The table below lists band gap, formation energy and volume per atom for 14 crystals of space group C2. All values were calculated at the PBEsol level with VASP 6.6.1.

| crystal | band gap (eV) | formation energy (eV/atom) | volume per atom (Å³) |
|---|---|---|---|
| TaNbAl2O8 | 2.772 | -2.94 | 9.4 |
| Sc2TaNbGe4O16 | 2.982 | -2.48 | 10.0 |
| Ta3Nb3PN5 | 0.000 | -1.12 | 11.5 |
| LaLuSi2O7 | 4.648 | -3.29 | 13.4 |
| Zr2HfTiSO7 | 1.873 | -3.05 | 14.6 |
| TiNbSi2Ge2 | 0.000 | -0.55 | 14.9 |
| ZrTiSi3Ge | 0.000 | -0.60 | 15.5 |
| Hf6Ta2Si2GeC | 0.000 | -0.53 | 16.7 |
| Ga5As3N2 | 0.173 | -0.28 | 17.3 |
| Ni4WMo3Se16 | 0.000 | -0.29 | 18.4 |
| Al2GaIn3Sb4As2 | 0.000 | 0.01 | 23.4 |
| KInP2S7 | 2.076 | -0.54 | 24.7 |
| Hf2Se3S | 1.616 | -1.00 | 30.5 |
| CdPb2Te3 | 0.639 | -0.32 | 32.9 |

Of the crystals listed, Al2GaIn3Sb4As2 has the highest formation energy, at 0.01 eV/atom, and LaLuSi2O7 the lowest, at -3.29 eV/atom. Crystals with a higher formation energy tend to have a larger volume per atom as well, though not in every case.

The tendency does not hold for Hf6Ta2Si2GeC compared with Hf2Se3S. With a higher formation energy (-0.53 eV/atom, against -1.00 eV/atom for Hf2Se3S), Hf6Ta2Si2GeC has a smaller volume per atom, 16.7 Å³ against 30.5 Å³. Another case: with formation energy values of -0.28 eV/atom for Ga5As3N2 and -0.54 eV/atom for KInP2S7, Ga5As3N2 has the higher formation energy, while its volume per atom of 17.3 Å³ is smaller than the value of 24.7 Å³ found for KInP2S7.